Table: maximum atomic spin moment and density of states near the Fermi level of crystals of space group P3m1

The table lists the maximum atomic spin moment and density of states near the Fermi level of 6 crystals of space group P3m1, calculated with r2SCAN in the unnamed code. Before the present calculations, each structure was relaxed with LDA. These calculations do not establish that every crystal listed can be made. Some are known only on paper.

| crystal | max. spin moment of an atom (μB) | DOS within 0.2 eV of the Fermi level (states/eV per atom) |
|---|---|---|
| CaMn2AsP | 2.44 | 0.554 |
| Fe3CoNiPt | 2.88 | 0.589 |
| Fe3NiPdPt | 3.08 | 0.606 |
| Co5Pd2Pt | 2.04 | 0.780 |
| Co5NiPd2 | 2.02 | 0.781 |
| FeCo5Pd2 | 2.93 | 0.845 |

The largest and smallest values of maximum atomic spin moment are found for Fe3NiPdPt (3.08 μB) and Co5NiPd2 (2.02 μB) respectively. No consistent trend links the maximum atomic spin moment to the density of states near the Fermi level across these crystals.